Calculated maximum atomic spin moment and degree of spin polarisation near the Fermi level for crystals of two elements

We calculated the maximum atomic spin moment and degree of spin polarisation near the Fermi level of 11 crystals of two elements with AM05, using VASP. The results are listed below. The crystal structures were relaxed with PBEsol before these calculations. Unlike the other columns, the mean atomic mass is fixed by the formula alone.

```
crystal,max. spin moment of an atom (μB),mean atomic mass (u),degree of spin polarisation (%)
FeCo (R-3m),2.3,57.4,37
Fe3Sn (P6_3/mmc),2.2,71.6,11
MnFe3 (Cmmm),2.2,55.6,42
MnFe3 (R-3m),2.1,55.6,52
CoRu (Pm),1.4,80.0,10
VO2 (rutile),1.0,27.6,77
Ni7Ru (Fm-3m),0.8,64.0,45
Ni3Ir (Pmm2),0.7,92.1,40
Ni7Au (Fm-3m),0.7,76.0,81
Mn3Al (Pm-3n),0.2,47.9,22
V3Al (Pm-3n),0.2,45.0,1
```

In this table the degree of spin polarisation near the Fermi level and the maximum atomic spin moment show no clear relation. For the 3 entries that contain nickel, the mean degree of spin polarisation near the Fermi level comes to 55 %. The other entries average 32 %.